# Crystals of space group Pm-3m: computed formation energy, mean nearest-neighbour distance and density

For 8 crystals of space group Pm-3m we compute the formation energy, mean nearest-neighbour distance and density with PBEsol in VASP 6.6.1. The table gives the values. The mean atomic mass does not come from the calculations. It follows from the formula.

```
crystal	formation energy (eV/atom)	mean nearest-neighbour distance (Å)	mean atomic mass (u)	density (g/cm³)
Lu4Sb3P	-1.11	2.9403	137.0	9.0
Nb15Ga	-0.04	2.8138	91.5	8.8
YBi3Se4	-0.51	3.0084	129.0	7.9
CdCu3O4	-0.52	2.1752	45.9	7.4
Zn3GaN	0.34	2.2360	56.0	6.6
NaAg3F4	-1.31	2.4259	52.8	6.1
Ca3PbSe4	-1.66	2.9719	80.4	5.1
CaMg3Se4	-1.41	2.7883	53.6	4.1
```

The largest value of the mean nearest-neighbour distance belongs to YBi3Se4 (3.0084 Å) and the smallest to CdCu3O4 (2.1752 Å). Crystals with a higher mean atomic mass mostly have a larger mean nearest-neighbour distance as well. Lu4Sb3P departs from this tendency. Its mean atomic mass is higher than that of YBi3Se4 (137.0 u against 129.0 u), but its mean nearest-neighbour distance is smaller (2.9403 Å against 3.0084 Å).